# Computed shear modulus and formation energy of crystals that contain bismuth

Below are the shear modulus and formation energy of 6 crystals that contain bismuth. All values come from PBE calculations run in VASP 6.6.1.

| crystal | structure | shear modulus (GPa) | formation energy (eV/atom) |
|---|---|---|---|
| TaCd2BiO6 | R-3 | 61.09 | -1.7148 |
| NaLi6BiO6 | R-3m | 26.34 | -1.6866 |
| LuPtBi | half-Heusler | 40.65 | -0.9975 |
| CaMg2Bi2 | P-3m1 | 22.40 | -0.5369 |
| BiSb | P2_1/m | 17.21 | 0.0070 |
| HgBi2 | P6/mmm | 12.77 | 0.0512 |

On the whole, the formation energy goes down as the shear modulus goes up: where the shear modulus is higher, the formation energy is mostly lower. For LuPtBi against NaLi6BiO6 it works the other way: the higher shear modulus belongs to LuPtBi (40.65 GPa against 26.34 GPa), but the formation energy of LuPtBi is higher (-0.9975 eV/atom against -1.6866 eV/atom). The formation energy is highest for HgBi2 (0.0512 eV/atom) and lowest for TaCd2BiO6 (-1.7148 eV/atom).